**Computed volume per atom and density for crystals that contain yttrium**

For 15 crystals that contain yttrium, the table gives the volume per atom and density. These are calculated values, obtained with PBEsol in GPAW. Only the mean atomic mass is not a calculated result. It is obtained from the chemical formula.

| crystal | structure | mean atomic mass (u) | volume per atom (Å³) | density (g/cm³) |
|---|---|---|---|---|
| YS | zinc blende | 60 | 27.6 | 3.6 |
| YAl2 | cubic Laves | 48 | 19.8 | 4.0 |
| Y2Si2O7 | P2_1/c | 31 | 12.8 | 4.1 |
| Y2Se2S | P-6m2 | 74 | 28.9 | 4.2 |
| BaYSiH | P-6m2 | 64 | 24.2 | 4.4 |
| Y3AlC | Pm-3m | 61 | 22.6 | 4.5 |
| Y4P2O3 | P-6m2 | 52 | 17.7 | 4.8 |
| YVO4 | I4_1/a | 34 | 11.6 | 4.9 |
| YGaN2 | P3m1 | 47 | 14.7 | 5.3 |
| Y3C2Br | P-3m1 | 62 | 18.9 | 5.4 |
| YNbO4 | C2/c | 41 | 12.0 | 5.7 |
| YSc2InN4 | Cmme | 44 | 12.3 | 5.9 |
| YSe | Immm | 84 | 23.0 | 6.1 |
| YScIn2N4 | Cmmm | 52 | 12.6 | 6.9 |
| Y5Bi3 | P6_3/mcm | 134 | 27.9 | 8.0 |

The volume per atom spans from 11.6 Å³ for YVO4 to 28.9 Å³ for Y2Se2S. Crystals with a higher mean atomic mass mostly have a larger volume per atom as well, though the trend is not strict. Compare Y3C2Br and YS. The mean atomic mass is higher for Y3C2Br (62 u against 60 u), but the volume per atom of Y3C2Br is smaller (18.9 Å³ against 27.6 Å³), contrary to the trend. The 4 crystals that contain oxygen have a mean volume per atom of 13.5 Å³, and the others one of 21.1 Å³.